Calculated mean nearest-neighbour distance, density of states near the Fermi level and work function across films that contain silicon

For 11 films that contain silicon, the mean nearest-neighbour distance, density of states near the Fermi level and work function listed here were calculated with LDA, using SIESTA 5.4.2.

| crystal | crystal structure | film | mean nearest-neighbour distance (Å) | DOS within 0.2 eV of the Fermi level (states/eV per atom) | work function (eV) |
|---|---|---|---|---|---|
| SiC(10-10) | NiAs type | 12.4 Å | 1.99 | 0.361 | 6.1 |
| PdSi(100) | Pnma | 11.1 Å | 2.40 | 0.360 | 5.0 |
| Cu3Ag3Si2(100) | – | 7 Å, Ag at the surface | 2.46 | 0.337 | 4.8 |
| Cu3Si(100) | – | 7 Å, Cu at the surface | 2.42 | 0.250 | 4.8 |
| Ni4Si3Ge(100) | – | 10 Å, Ge at the surface | 2.28 | 0.417 | 4.7 |
| TiTaNi2Si4(100) | – | 8 Å, Ta at the surface | 2.37 | 0.505 | 4.5 |
| TiNiSi2(100) | – | 8 Å, Ti at the surface | 2.37 | 0.457 | 4.4 |
| AlNi4Si3(100) | – | 10 Å, Al at the surface | 2.27 | 0.439 | 4.1 |
| CaSiGe(11-20) | R3m | 5.8 Å | 2.60 | 0.744 | 3.6 |
| Zr9Ga2Si4(100) | – | 11 Å, Ga at the surface | 2.64 | 1.029 | 3.5 |
| Zr3Si2(100) | – | 11 Å, Si at the surface | 2.61 | 0.987 | 3.3 |

Between Zr3Si2(100) and SiC(10-10) lies the full spread in work function, from 3.3 eV to 6.1 eV. In general, a larger work function goes with a lower density of states near the Fermi level, though not in every case. Against this tendency, SiC(10-10) has a larger work function than Cu3Si(100) (6.1 eV against 4.8 eV) but a higher density of states near the Fermi level (0.361 states/eV per atom against 0.250 states/eV per atom). TiTaNi2Si4(100) and AlNi4Si3(100) likewise run against the tendency, since TiTaNi2Si4(100) combines a larger work function (4.5 eV versus 4.1 eV for AlNi4Si3(100)) with a density of states near the Fermi level of 0.505 states/eV per atom, which is higher than the 0.439 states/eV per atom found for AlNi4Si3(100).